**Minimum optical phonon frequency, elastic constant C13 and maximum zone-centre phonon frequency without LO shift across crystals of space group P4/mmm**

The following table gives minimum optical phonon frequency, elastic constant C13 and maximum zone-centre phonon frequency without LO shift for 11 crystals of space group P4/mmm. The values were obtained from MACE-MPA-0 calculations performed with MACE 0.3.16. The mean atomic mass column follows from the formulas and is not an outcome of the calculations.

| crystal | min. optical phonon at Γ (cm⁻¹) | C13 (GPa) | max. phonon at Γ, no LO shift (cm⁻¹) | mean atomic mass (u) |
|---|---|---|---|---|
| In2ICl | -60.56 | 8.64 | 71 | 98.00 |
| TaWGe2 | -134.92 | 44.25 | 225 | 127.51 |
| InPbO2 | -240.88 | 45.93 | 111 | 88.50 |
| CdCuO2 | -141.77 | 72.12 | 514 | 51.99 |
| Hf2VCo | 73.96 | 75.91 | 200 | 116.71 |
| TiTaB2 | 167.38 | 80.96 | 566 | 62.61 |
| Sr2NbGaO6 | -37.54 | 88.57 | 699 | 43.39 |
| CrFe2CoNi8 | 108.51 | 151.57 | 262 | 57.68 |
| VAlCo2 | 106.31 | 170.26 | 365 | 48.95 |
| TiCo2W | 122.75 | 185.78 | 227 | 87.39 |
| CoWSi2 | 88.89 | 214.13 | 313 | 74.74 |

- Elastic constant C13 and minimum optical phonon frequency broadly go together in this set, with a higher elastic constant C13 usually matched by a higher minimum optical phonon frequency.
- The tendency does not hold for CoWSi2 compared with TiTaB2. Although the elastic constant C13 of CoWSi2 is higher, 214.13 GPa as opposed to 80.96 GPa, its minimum optical phonon frequency of 88.89 cm⁻¹ is lower than the 167.38 cm⁻¹ of TiTaB2.
- InPbO2 and In2ICl also do not follow the trend. The elastic constant C13 is higher for InPbO2 (45.93 GPa) than for In2ICl (8.64 GPa), while the minimum optical phonon frequency of InPbO2 (-240.88 cm⁻¹) is lower than that of In2ICl (-60.56 cm⁻¹).

Where the table lists a phonon frequency below zero, the value should be read as imaginary. Such a frequency means the structure is unstable in this form.